Listed below are the density and volume per atom of 16 crystals of two elements, as calculated with r2SCAN using VASP 6.6.1. Unlike the other columns, the mean atomic mass is not obtained from the calculations but from the formula of each crystal.

| crystal | structure | density (g/cm³) | mean atomic mass (u) | volume per atom (Å³) |
|---|---|---|---|---|
| Rb3H | P-3m1 | 1.9 | 64 | 55.83 |
| AlN | P1 | 3.3 | 20 | 10.40 |
| AlN | P6_3mc | 3.3 | 20 | 10.40 |
| TiAl | R-3m | 3.9 | 37 | 16.07 |
| TiAl | Amm2 | 3.9 | 37 | 16.06 |
| NbBr3 | P4/mmm | 3.9 | 83 | 35.64 |
| Ti3Al | Fm-3m | 4.3 | 43 | 16.62 |
| Sb2Se3 | Pnma | 5.5 | 96 | 28.97 |
| GaN | P6_3mc | 6.1 | 42 | 11.43 |
| AgCl | CsCl type | 6.1 | 72 | 19.55 |
| VN | rock salt | 6.2 | 32 | 8.65 |
| MoS | rock salt | 6.6 | 64 | 16.05 |
| GdZn | CsCl type | 8.0 | 111 | 23.03 |
| KRh3 | Cu3Au type | 8.7 | 87 | 16.69 |
| NbRu3 | Cu3Au type | 11.0 | 99 | 14.96 |
| IrO | zinc blende | 12.9 | 104 | 13.36 |

Where the mean atomic mass is higher, the density is mostly higher too. One deviation from the trend is found when NbBr3 is compared with VN: with a higher mean atomic mass (83 u against 32 u), NbBr3 nevertheless has a density that is lower (3.9 g/cm³ against 6.2 g/cm³).

Although the atoms of NbBr3 are heavier, NbBr3 is the less dense of the two, because they take up more room (35.64 Å³ per atom against 8.65 Å³ for VN). Rb3H and TiAl (R-3m) constitute a further exception. The mean atomic mass of Rb3H (64 u) is higher than that of TiAl (R-3m) (37 u), but its density (1.9 g/cm³) is lower than that of TiAl (R-3m) (3.9 g/cm³). The lower density of Rb3H compared with TiAl (R-3m), despite its heavier atoms, is explained by its larger volume per atom, 55.83 Å³ against 16.07 Å³. Averaged over the 5 crystals that contain aluminium, the density is 3.7 g/cm³. For the other crystals, the average is 7.0 g/cm³.